# Crystals of space group C2, band gap and mean nearest-neighbour distance

The numbers in this table are calculated, not measured: band gap and mean nearest-neighbour distance for 13 crystals of space group C2, from PBE runs in GPAW.

```json
[
  {"crystal": "Si4GeSnO12", "band gap (eV)": 3.7, "mean nearest-neighbour distance (Å)": 1.6658},
  {"crystal": "V2ZnCdO7", "band gap (eV)": 2.4, "mean nearest-neighbour distance (Å)": 1.7948},
  {"crystal": "Si2SeS3", "band gap (eV)": 2.8, "mean nearest-neighbour distance (Å)": 2.1836},
  {"crystal": "Si2TeS3", "band gap (eV)": 2.2, "mean nearest-neighbour distance (Å)": 2.2251},
  {"crystal": "Al2Cu2Se3S", "band gap (eV)": 1.0, "mean nearest-neighbour distance (Å)": 2.3501},
  {"crystal": "Si9Ge5", "band gap (eV)": 0.6, "mean nearest-neighbour distance (Å)": 2.3963},
  {"crystal": "Al2Ga3InAs6", "band gap (eV)": 0.5, "mean nearest-neighbour distance (Å)": 2.5014},
  {"crystal": "TaNbP2", "band gap (eV)": 0.0, "mean nearest-neighbour distance (Å)": 2.5366},
  {"crystal": "CsRbGa2S4", "band gap (eV)": 2.9, "mean nearest-neighbour distance (Å)": 2.6519},
  {"crystal": "ScTaAlGaSi2", "band gap (eV)": 0.0, "mean nearest-neighbour distance (Å)": 2.6732},
  {"crystal": "Sc2Ta2AlGa3Si4", "band gap (eV)": 0.0, "mean nearest-neighbour distance (Å)": 2.6874},
  {"crystal": "Cu3Au7", "band gap (eV)": 0.0, "mean nearest-neighbour distance (Å)": 2.7321},
  {"crystal": "KNaGeAs2", "band gap (eV)": 0.7, "mean nearest-neighbour distance (Å)": 2.7914}
]
```

The mean nearest-neighbour distance runs from 1.6658 Å for Si4GeSnO12 up to 2.7914 Å for KNaGeAs2. Roughly speaking, mean nearest-neighbour distance runs against band gap: a larger band gap mostly goes with a smaller mean nearest-neighbour distance. Compare KNaGeAs2 with TaNbP2: band gap is 0.7 eV and 0.0 eV, mean nearest-neighbour distance is 2.7914 Å and 2.5366 Å. So KNaGeAs2 has the larger band gap but the larger mean nearest-neighbour distance.